Here are 12 films that contain tellurium. The columns show electron affinity, surface energy and mean nearest-neighbour distance. These are calculated values. The method is PBEsol, and the program is Quantum ESPRESSO 7.5.

```
crystal            crystal structure    film  electron affinity (eV)  surface energy (J/m²)  mean nearest-neighbour distance (Å)
Cd3TeSe2(10-10)               P6_3mc  11.4 Å                    4.44                  0.247                                 2.64
ZnSnTeC(11-20)                   R3m   3.8 Å                    4.40                  0.308                                 2.17
Cd2HgTe2Se(11-20)               P3m1   9.0 Å                    4.22                  0.224                                 2.69
Hg3Te2Se(100)                  I-4m2   4.5 Å                    4.08                  0.148                                 2.67
CdTe(110)                zinc blende  11.4 Å                    3.96                  0.276                                 2.78
Hg3Te2S(11-20)                  P3m1   4.5 Å                    3.92                  0.112                                 2.61
GaAgTe2(110)                   I-42d   4.5 Å                    3.78                  0.282                                 2.58
Zn4CdTe5(11-20)                  R3m   6.5 Å                    3.74                  0.325                                 2.61
ZnCdTe2(110)                   I-42d   6.7 Å                    3.68                  0.321                                 2.63
CdPb3Te4(100)                   C2/m  14.6 Å                    3.39                  0.413                                 2.98
ZnTe(11-20)                 wurtzite   8.6 Å                    3.22                  0.295                                 2.58
RbAuTe(001)                     Pmma  21.6 Å                    2.67                  0.101                                 2.96
```

There is no clear trend between the mean nearest-neighbour distance and the surface energy. High and low values are mixed. CdPb3Te4(100) has the highest surface energy in the table, at 0.413 J/m². RbAuTe(001) has the lowest, at 0.101 J/m².

Group the crystals by whether they contain mercury. The 3 that do average 0.161 J/m² in surface energy. The others average 0.285 J/m². Cd3TeSe2(10-10) and Hg3Te2S(11-20) have nearly the same mean nearest-neighbour distance: 2.64 Å and 2.61 Å. Their surface energy differs clearly: 0.247 J/m² and 0.112 J/m².